Using MACE-MPA-0 as implemented in MACE 0.3.16, we computed the defect formation energy, outward shift of the neighbours and maximum shift of a host atom of 8 point defects in crystals that contain tin. The table below summarizes these values.

| crystal | crystal structure | defect | defect formation energy (eV) | mean outward shift of neighbours (Å) | max. shift of a host atom (Å) |
|---|---|---|---|---|---|
| Si3SnO8 | Immm | Si vacancy (site 1 of 2), cell of 35 atoms | 12.956 | 0.2 | 0.311 |
| Al4SnO8 | C2/m | Al vacancy (4-fold site), cell of 25 atoms | 11.970 | 0.2 | 0.270 |
| Ba3Sn2PbO9 | P-3m1 | Sn vacancy, cell of 29 atoms | 9.657 | 0.1 | 0.196 |
| BaSnO3 | Cmmm | Ba vacancy, −1.2% biaxial strain in the (110) plane, cell of 29 atoms | 8.141 | 0.1 | 0.147 |
| FeRu2Sn | Heusler | Sn-on-Ru antisite, cell of 32 atoms | 1.881 | 0.1 | 0.152 |
| SiGeSn | P3m1 | Si vacancy (next to 3 Ge and 1 Sn), cell of 23 atoms | 1.422 | -0.2 | 0.587 |
| Cu2ZnSnS4 | I-4 | Cu vacancy (site 2 of 2), cell of 31 atoms | 0.650 | 0.0 | 0.082 |
| Si8GeSn3 | Cm | Ge-on-Sn antisite (site 2 of 3), cell of 36 atoms | -0.344 | -0.1 | 0.154 |

The values of the defect formation energy span from -0.344 eV, found for the Ge-on-Sn antisite in Si8GeSn3, to 12.956 eV, found for the Si vacancy in Si3SnO8. There is a broad tendency for the defect formation energy to be higher in crystals whose outward shift of the neighbours is larger. Compare the Cu vacancy in Cu2ZnSnS4 with the Si vacancy in SiGeSn. The outward shift of the neighbours is larger for the Cu vacancy in Cu2ZnSnS4 (0.0 Å against -0.2 Å), but the defect formation energy of the Cu vacancy in Cu2ZnSnS4 is lower (0.650 eV against 1.422 eV). Of the entries, 4 crystals contain oxygen, and their mean defect formation energy is 10.681 eV, whereas the remaining crystals average 0.902 eV.

The defect energies are for neutral defects, where atoms are exchanged with the pure elements.